**Table of formation energies, crystals of space group P3m1**

The table below lists the formation energies of 10 crystals of space group P3m1, calculated with PBEsol in SIESTA. Unlike the other columns, the mean atomic mass is not obtained from the calculations but from the composition.

| crystal | mean atomic mass (u) | formation energy (eV/atom) |
|---|---|---|
| Ti2Co2NiSi4 | 42.7 | −0.44 |
| VGaC2 | 36.2 | 0.44 |
| Al2SbAsP2 | 52.1 | −0.15 |
| TaNb2VN4 | 59.2 | −1.57 |
| Al5InAs6 | 58.3 | −0.39 |
| Be3HgTe2S2 | 68.4 | −0.37 |
| B3SbAsN | 40.5 | 0.32 |
| TaMoN2 | 76.2 | −1.10 |
| Si5Sn6C | 72.1 | 0.49 |
| Al3In3Sb4N2 | 78.4 | 0.10 |

Of the crystals in the table, Si5Sn6C has the highest formation energy (0.49 eV/atom) and TaNb2VN4 the lowest (−1.57 eV/atom). The mean atomic mass and the formation energy do not appear to be related in any clear way here. TaNb2VN4 and Al5InAs6 have nearly the same mean atomic mass (59.2 u and 58.3 u) but clearly different values of the formation energy (−1.57 eV/atom and −0.39 eV/atom).